The table below lists the mean nearest-neighbour distance and density of 13 crystals that contain calcium, calculated with SevenNet-0 in SevenNet. The mean atomic mass in the table is not a result of the calculations. It follows directly from the formula.

```
crystal	structure	mean atomic mass (u)	mean nearest-neighbour distance (Å)	density (g/cm³)
CaBi2	Cmcm	152.68	3.2849	8.03
CaTa2O6	P4_2/mnm	55.33	2.0350	7.09
CaTi2PbO6	I-42m	43.90	2.0937	6.06
Ca2SnPbO6	P4/mmm	50.21	2.2181	5.82
Ca2WN2	C2/m	58.40	2.1246	5.77
SrCaCd2O4	P4/mmm	52.06	2.3043	5.58
SrCaNb2O6	I-42m	40.95	2.1572	5.17
Sr2CaZr2O7	I4mm	42.48	2.1912	4.65
Ca6HfO8	Fm-3m	36.46	2.2672	4.09
Ca3GeO	Imma	41.77	2.5299	3.24
CaMgO4	P2_1/c	21.40	1.7377	3.10
CaAs2H4O8	P-1	21.46	1.3651	3.07
Ca2NCl	P-3m1	32.40	2.5958	2.72
```

The lowest density belongs to Ca2NCl, at 2.72 g/cm³. The highest belongs to CaBi2, at 8.03 g/cm³. Looking down the columns, the crystals with the higher density usually also have the higher mean atomic mass. CaTi2PbO6 and Ca2WN2 go against this. The density of CaTi2PbO6 is higher (6.06 g/cm³ against 5.77 g/cm³), but its mean atomic mass is lower than that of Ca2WN2 (43.90 u against 58.40 u). Ca2WN2 is the less dense of the two even though its atoms are heavier, because they take up more room: a volume per atom of 16.8 Å³ against 12.0 Å³ for CaTi2PbO6.